The 15 crystals that contain oxygen in the table below are compared by their Debye temperature, minimum optical phonon frequency and elastic constant C33, which were computed with UPET at the PET-OMat-S level.

```
crystal	structure	elastic Debye temperature (K)	min. optical phonon at Γ (cm⁻¹)	C33 (GPa)
Fe3SeO6	R3	471.39	124.63	124
La2FeO4	I4/mmm	367.74	29.45	211
Sr2TaFeO6	P4/mmm	528.55	70.89	244
Ba2TaSbO6	P4/mmm	387.47	-109.72	173
TiInO3	R3c	426.98	-155.42	128
HfTi2MnO6	R3	479.23	141.86	237
TiMnAl2O6	R3	703.80	150.12	309
MgCoO2	R3m	479.80	75.52	207
TiO2	P4_2/mnm	774.63	-118.71	467
TiO2	rutile	778.18	-119.73	467
Li2TaAsO6	R-3	656.37	108.98	305
YZnFeO4	R3m	477.10	93.40	200
MgSiO3	R-3	898.15	266.48	336
MgZn3Cd2O6	P3m1	348.11	37.76	180
Ba2NiB6O12	R-3	432.78	98.79	72
```

The Debye temperature and the elastic constant C33 appear to be linked, since a higher Debye temperature generally comes with a higher elastic constant C33 in this set. When Fe3SeO6 and La2FeO4 are compared, the tendency is reversed: Fe3SeO6 has the higher Debye temperature, 471.39 K against 367.74 K, yet its elastic constant C33 is lower, 124 GPa against 211 GPa. Following the usual convention, imaginary phonon frequencies are listed in the table as negative values, and any such value shows that the structure is unstable in this form.